**Computed electron affinity and ionisation energy across single layers**

Here we collect 13 single layers and their electron affinity and ionisation energy. Every value was calculated with LAK, using VASP. These calculations start from structures that had already been relaxed with PBEsol.

| crystal | electron affinity (eV) | ionisation energy (eV) |
|---|---|---|
| WMoTe4 | 3.4 | 4.7 |
| Sb2Te3 | 3.8 | 4.8 |
| WMo2Te6 | 3.5 | 4.8 |
| MoTe2 | 3.5 | 4.8 |
| Sb2Se3 | 4.0 | 5.2 |
| Sb2S3 | 3.8 | 5.5 |
| Bi4Sb2Te4S5 | 4.5 | 5.5 |
| GaTe | 3.5 | 5.5 |
| VBr3 | 5.7 | 6.3 |
| BiSbBr6 | 3.9 | 6.9 |
| ZrSnS4 | 6.1 | 7.0 |
| BiBr3 | 3.9 | 7.5 |
| ZnHgCl4 | 4.5 | 7.9 |

There is a rough trend that the ionisation energy is higher where the electron affinity is larger. Bi4Sb2Te4S5 and BiSbBr6 go the other way. Although the electron affinity of Bi4Sb2Te4S5 (4.5 eV) is larger than that of BiSbBr6 (3.9 eV), the ionisation energy of Bi4Sb2Te4S5 (5.5 eV) is lower than that of BiSbBr6 (6.9 eV). The 3 crystals that contain molybdenum have a mean electron affinity of 3.5 eV, the others one of 4.4 eV.